Calculated minimum direct gaps for crystals that contain bromine

The following 6 crystals that contain bromine were calculated with r2SCANh. The program was VASP. The table shows their minimum direct gaps. A prior relaxation with PBE+D3(BJ) provided the crystal structures. The mean atomic mass in the table was not computed. It is fixed by the chemical formula.

| crystal | structure | mean atomic mass (u) | minimum direct gap (eV) |
|---|---|---|---|
| CuSbPBr | P3m1 | 74.0 | 1.2 |
| YTaBr7F | P1 | 84.8 | 2.5 |
| YTaBr7Cl | P1 | 86.5 | 2.4 |
| YTaIBr7 | P1 | 95.6 | 2.2 |
| CdHgBr4 | P-4m2 | 105.4 | 2.8 |
| AuBr | I4_1/amd | 138.4 | 2.7 |

At the top of the range lies CdHgBr4, with a minimum direct gap of 2.8 eV. At the bottom lies CuSbPBr, with 1.2 eV. Crystals with a larger minimum direct gap tend to have a higher mean atomic mass as well. The rule is not strict. Not every pair follows this. YTaBr7F has a minimum direct gap of 2.5 eV, and YTaIBr7 one of 2.2 eV. The mean atomic mass of YTaBr7F is lower, however, at 84.8 u compared with 95.6 u.